Given below: distance to the site's neighbours and change in volume per atom of 16 tin-doped crystals. All values were calculated with PBEsol, using the unnamed code.

| crystal | crystal structure | defect | mean distance to neighbours (Å) | change in volume (%) |
|---|---|---|---|---|
| Cu | fcc | Sn-doped, cell of 27 atoms | 2.61 | 3.30 |
| WSi2 | I4/mmm | Sn-doped, cell of 48 atoms | 2.75 | 2.02 |
| WP2 | Cmc2_1 | Sn-doped, cell of 36 atoms | 2.40 | 1.82 |
| GaAlAs2 | P3m1 | Sn-doped, cell of 48 atoms | 2.63 | 1.53 |
| Ga2In5As7 | R3m | Sn-doped, cell of 42 atoms | 2.70 | 1.44 |
| Mg2Si | antifluorite | Sn-doped, cell of 48 atoms | 2.85 | 1.25 |
| Ta2GaC | P6_3/mmc | Sn-doped, cell of 32 atoms | 2.98 | 1.23 |
| NbN | WC type | Sn-doped, cell of 36 atoms | 2.36 | 1.19 |
| Ga2AsP | Cm | Sn-doped, +2% biaxial strain in the (010) plane, cell of 32 atoms | 2.60 | 1.14 |
| Al3Pt2 | P-3m1 | Sn-doped, cell of 45 atoms | 2.88 | 1.02 |
| Pt | fcc | Sn-doped, cell of 27 atoms | 2.78 | 0.90 |
| La2ScInO6 | P2_1/c | Sn-doped, cell of 40 atoms | 2.16 | 0.88 |
| AlAs | zinc blende | Sn-doped, cell of 54 atoms | 2.62 | 0.68 |
| W | bcc | Sn-doped, cell of 54 atoms | 2.80 | 0.41 |
| Ga5InBAs7 | R3m | Sn-doped, cell of 56 atoms | 2.59 | 0.39 |
| PbO2 | Pnma | Sn-doped, cell of 24 atoms | 2.18 | -1.56 |

There is no clear relation between the distance to the site's neighbours and the change in volume per atom of these crystals. The change in volume per atom is largest for Sn-doped Cu (3.30 %) and smallest for Sn-doped PbO2 (-1.56 %).